We calculate the density, density of states near the Fermi level and volume per atom of 10 crystals that contain sulfur with LDA, running VASP, and collect the results in this table. Unlike the other columns, the mean atomic mass follows from the formula rather than from the calculations.

| crystal | structure | mean atomic mass (u) | density (g/cm³) | DOS within 0.2 eV of the Fermi level (states/eV per atom) | volume per atom (Å³) |
|---|---|---|---|---|---|
| PtS | rock salt | 113.6 | 12.39 | 0.46 | 15.22 |
| ReSeS | P-6m2 | 99.1 | 9.42 | 0.77 | 17.46 |
| Ni6SbS2 | I4mm | 59.8 | 7.91 | 0.78 | 12.56 |
| Ni3Sn2S2 | R-3m | 68.2 | 7.38 | 0.49 | 15.36 |
| FeS | NiAs type | 44.0 | 6.34 | 1.04 | 11.51 |
| TiSnTe2S2 | Pm | 81.0 | 5.42 | 0.34 | 24.82 |
| MoS2 | R-3m | 53.4 | 5.38 | 0.28 | 16.48 |
| In2GeS | R3m | 83.6 | 5.14 | 0.21 | 27.01 |
| CuS2 | Pnnm | 42.6 | 4.59 | 0.40 | 15.38 |
| Sr2TiMnS6 | Fm-3m | 47.0 | 4.04 | 0.34 | 19.34 |

As a rule, though not without exceptions, the density of states near the Fermi level is lower where the volume per atom is larger. ReSeS breaks the pattern relative to PtS. Its volume per atom is larger (17.46 Å³ against 15.22 Å³), while its density of states near the Fermi level is higher (0.77 states/eV per atom against 0.46 states/eV per atom). The table's largest volume per atom belongs to In2GeS (27.01 Å³), its smallest to FeS (11.51 Å³).